We ran HSE06 calculations in VASP 6.6.1 on 9 films with (100) faces, and what you see in the table are the resulting electron affinity and minimum direct gap. One thing to keep in mind: the structures were relaxed beforehand with a different method, PBEsol.

```
crystal        crystal structure                    film  electron affinity (eV)  minimum direct gap (eV)
BaCdAsF(100)              P4/nmm                   6.6 Å                    2.69                      1.4
In2TeS(100)               Pmn2_1                   4.2 Å                    4.09                      1.8
SnO2(100)                 rutile                   9.5 Å                    6.15                      3.2
TiSiO4(100)                 Cmmm                  12.5 Å                    5.94                      2.8
Al3As2P(100)               I-4m2                   4.0 Å                    3.51                      2.9
VBS4(100)                    I-4                   5.1 Å                    4.82                      1.6
Ba5P4(100)                  Pnma                   8.3 Å                    1.37                      1.0
AlGa2Sb3(100)               Imm2                   8.7 Å                    3.77                      1.4
LaZnSbO(100)                   –  8 Å, Sb at the surface                    2.08                      1.2
```

So minimum direct gap and electron affinity tend to rise together, and a larger minimum direct gap generally means a larger electron affinity. Against the trend, Al3As2P(100) has a larger minimum direct gap than VBS4(100), 2.9 eV against 1.6 eV, and an electron affinity that is smaller, 3.51 eV against 4.82 eV. Among these crystals, SnO2(100) has the largest electron affinity, 6.15 eV, while Ba5P4(100) has the smallest, 1.37 eV.